## Computed maximum zone-centre phonon frequency without LO shift and mean nearest-neighbour distance of crystals of space group F-43m that contain oxygen

For 10 crystals of space group F-43m that contain oxygen, we calculated maximum zone-centre phonon frequency without LO shift and mean nearest-neighbour distance with MACE-MPA-0 as implemented in MACE 0.3.16, and the results are collected below.

```
crystal,"max. phonon at Γ, no LO shift (cm⁻¹)",mean nearest-neighbour distance (Å)
MgTi4CoO8,583,2.002
Mg4TeO7,664,1.938
Mg4ZrSnO8,716,2.028
RbIO4,807,2.080
SrNbCrPbO6,787,2.181
CaTaFePbO6,736,2.165
CaZrHfPbO6,832,2.242
K2ZrNiO4,909,2.353
BaLaTiAlO6,736,2.111
KLaNbRuO6,728,2.172
```

- The mean nearest-neighbour distance runs from 1.938 Å for Mg4TeO7 up to 2.353 Å for K2ZrNiO4.
- On the whole, the maximum zone-centre phonon frequency without LO shift follows the mean nearest-neighbour distance: a crystal with a larger mean nearest-neighbour distance usually has a higher maximum zone-centre phonon frequency without LO shift.
- The tendency does not hold for KLaNbRuO6 compared with RbIO4. Although the mean nearest-neighbour distance of KLaNbRuO6 is larger, at 2.172 Å against 2.080 Å, its maximum zone-centre phonon frequency without LO shift of 728 cm⁻¹ is lower than the 807 cm⁻¹ of RbIO4.

Calculations of this kind don't tell us whether all of these crystals can be made. Some of them exist only on paper.